Crystals that contain arsenic, formation energy, volume per atom and minimum direct gap

For 10 crystals that contain arsenic, we calculated the formation energy, volume per atom and minimum direct gap with PBE, using GPAW 26.7.0. The results are collected in the following table. No calculation is involved in the mean atomic mass. It is fixed by the formula.

| crystal | mean atomic mass (u) | formation energy (eV/atom) | volume per atom (Å³) | minimum direct gap (eV) |
|---|---|---|---|---|
| K2PdAs2 (Cmcm) | 66.89 | −0.52 | 29.05 | 0.7 |
| Al5AsP4 (I-4) | 33.37 | −0.60 | 21.43 | 2.0 |
| CaZnAsI (Pmm2) | 76.82 | −0.76 | 36.41 | 1.6 |
| In5AsP4 (I-4) | 77.29 | −0.26 | 26.87 | 0.3 |
| Al6As5P (P31m) | 47.29 | −0.50 | 23.11 | 1.8 |
| VBi2AsO8 (I-4) | 55.98 | −1.58 | 13.12 | 2.4 |
| GaAlAs2 (R3m) | 61.64 | −0.41 | 23.79 | 0.7 |
| Li3AsTe4 (I-42m) | 75.77 | −0.47 | 31.07 | 0.7 |
| Al3SbAsP (Imm2) | 51.43 | −0.38 | 24.63 | 1.1 |
| Al3As2N (I-4m2) | 40.80 | −0.47 | 18.22 | 0.2 |

Looking at the volume per atom column, the values range from 13.12 Å³ for VBi2AsO8 up to 36.41 Å³ for CaZnAsI. On the whole, a larger volume per atom tends to come with a higher mean atomic mass. Al5AsP4 and VBi2AsO8 go against this tendency. With a volume per atom of 21.43 Å³, Al5AsP4 is above VBi2AsO8 (13.12 Å³), while the mean atomic mass of Al5AsP4, 33.37 u, is lower than that of VBi2AsO8, 55.98 u.